Longitudinal speed of sound, estimated Vickers hardness and elastic constant C11 of crystals of four elements

The table below gives the longitudinal speed of sound, estimated Vickers hardness and elastic constant C11 of 7 crystals of four elements. All values come from PET-OMat-S calculations carried out in UPET 0.3.1.

```
crystal             longitudinal speed of sound (km/s)  estimated Vickers hardness (GPa)  C11 (GPa)
GaIn7Sb7As (R3m)                                 3.392                               2.6         66
AlIn6As2N5 (R3m)                                 4.534                               4.1        119
Al4Ga3Sb5As2 (R3m)                               4.445                               4.4         92
Ga3In2As4P (I-4m2)                               4.443                               4.9        105
Si4Ge4SnC (R3m)                                  5.281                               5.4        109
Al2GaIn3N6 (P31m)                                6.608                              11.8        247
GaB5As3P3 (P3m1)                                 7.433                              13.2        246
```

The longitudinal speed of sound and the elastic constant C11 largely move together: where the longitudinal speed of sound is higher, the elastic constant C11 is usually higher too. One exception concerns Al4Ga3Sb5As2 and Ga3In2As4P: Al4Ga3Sb5As2 has the higher longitudinal speed of sound, 4.445 km/s compared with 4.443 km/s, but its elastic constant C11, 92 GPa, is lower than the 105 GPa of Ga3In2As4P. The longitudinal speed of sound spans a range from 3.392 km/s for GaIn7Sb7As to 7.433 km/s for GaB5As3P3.